# Calculated mean nearest-neighbour distance, density of states near the Fermi level and surface energy for films that contain aluminium

The table below lists mean nearest-neighbour distance, density of states near the Fermi level and surface energy for 16 films that contain aluminium, all calculated with PBE in GPAW 26.7.0.

| crystal | crystal structure | film | mean nearest-neighbour distance (Å) | DOS within 0.2 eV of the Fermi level (states/eV per atom) | surface energy (J/m²) |
|---|---|---|---|---|---|
| Al3Co2Ag2(010) | Cm | 5.7 Å | 2.4455 | 0.95 | 1.596 |
| TiAlAs(010) | Fdd2 | 6.7 Å | 2.6214 | 0.91 | 1.495 |
| TaNbAl6(010) | C2/m | 3.9 Å | 2.6575 | 0.90 | 1.988 |
| TiAl2(111) | fluorite | 17.8 Å | 2.6618 | 0.86 | 1.237 |
| Al3In(100) | I4/mmm | 4.2 Å | 2.9008 | 0.61 | 0.646 |
| AlGaAu(110) | half-Heusler | 4.3 Å | 2.6507 | 0.51 | 0.839 |
| Al2NiPt(100) | Pmn2_1 | 6.2 Å | 2.4758 | 0.46 | 1.591 |
| AlSb(100) | I-4m2 | 10.9 Å | 2.8782 | 0.43 | 0.369 |
| Li9Al4(100) | P-1 | 13.0 Å | 2.7002 | 0.41 | 0.945 |
| CaAlSi(11-20) | P-6m2 | 12.6 Å | 2.6975 | 0.40 | 0.969 |
| Ba3Al3SiGe2(10-10) | R32 | 6.6 Å | 2.7978 | 0.40 | 0.716 |
| Al2Cu(110) | Immm | 6.8 Å | 2.6860 | 0.39 | 0.705 |
| Al2NiCu(110) | P4/mmm | 8.3 Å | 2.4931 | 0.38 | 1.264 |
| AlRh(110) | CsCl type | 10.6 Å | 2.5622 | 0.38 | 1.754 |
| GaAlSb2(010) | Cm | 5.5 Å | 2.8691 | 0.26 | 0.163 |
| AlGeAsSe(110) | P4/mmm | 5.5 Å | 2.5658 | 0.22 | 0.163 |

Sorting by surface energy mostly sorts by mean nearest-neighbour distance in reverse: crystals with a higher surface energy generally show a smaller mean nearest-neighbour distance. Li9Al4(100) and AlGeAsSe(110) are a case where it does not hold. Li9Al4(100) has 0.945 J/m² for surface energy and AlGeAsSe(110) has 0.163 J/m², yet the mean nearest-neighbour distance of Li9Al4(100) is larger, at 2.7002 Å against 2.5658 Å. TaNbAl6(010) and Al2NiCu(110) do not follow the trend either. The surface energy of TaNbAl6(010) is higher (1.988 J/m² versus 1.264 J/m²), while its mean nearest-neighbour distance is larger (2.6575 Å versus 2.4931 Å for Al2NiCu(110)).